**Computed mean nearest-neighbour distance, density, formation energy and density of states near the Fermi level of crystals that contain nickel**

The table lists the mean nearest-neighbour distance, density, formation energy and density of states near the Fermi level of 17 crystals that contain nickel, calculated with AM05 in VASP.

```
crystal      structure  mean nearest-neighbour distance (Å)  density (g/cm³)  formation energy (eV/atom)  DOS within 0.2 eV of the Fermi level (states/eV per atom)
Sr2NiCuP2        P-6m2                                2.571            5.022                      -0.829                                                      0.385
TiAlNiCu         F-43m                                2.550            6.411                      -0.492                                                      0.503
NbNi2Si2        I4/mmm                                2.336            7.001                      -0.685                                                      0.586
Al4Ni3Cu2Pt       P3m1                                2.388            7.401                      -0.421                                                      0.513
CoNiSiGe          Pmm2                                2.352            7.735                      -0.390                                                      0.522
HfNi2Si2        I4/mmm                                2.362            8.879                      -0.860                                                      0.522
FeCoNi2           R-3m                                2.453            9.152                       0.011                                                      1.055
NiCu              R-3m                                2.470            9.454                       0.008                                                      0.915
TaNiSi2         Pmn2_1                                2.411            9.484                      -0.451                                                      0.506
Ni3Cu3Sn2        P-6m2                                2.561            9.635                      -0.138                                                      0.538
Ni2CuSb        Heusler                                2.552            9.821                      -0.156                                                      0.489
ZnNiRu2         P4/mmm                                2.560           10.792                       0.209                                                      1.270
Fe2Ni5Pt        P4/mmm                                2.476           11.078                      -0.108                                                      0.815
FeCo3Ni3Pt        P4mm                                2.472           11.295                      -0.040                                                      1.016
NiPtIr2Si4          Pm                                2.373           11.343                      -0.742                                                      0.230
MnNiPdPt          Pmmm                                2.630           13.097                      -0.200                                                      0.985
NiAu              R-3m                                2.642           15.294                       0.169                                                      1.300
```

NiPtIr2Si4 shows the lowest density of states near the Fermi level, 0.230 states/eV per atom, and NiAu the highest, 1.300 states/eV per atom. The table shows a tendency for the formation energy to increase with the density of states near the Fermi level. NbNi2Si2 breaks the pattern relative to Ni2CuSb. Its density of states near the Fermi level is higher (0.586 states/eV per atom against 0.489 states/eV per atom), and still its formation energy is lower (-0.685 eV/atom against -0.156 eV/atom). We split the table: the 5 crystals that contain silicon average 0.473 states/eV per atom in density of states near the Fermi level, the others 0.815 states/eV per atom.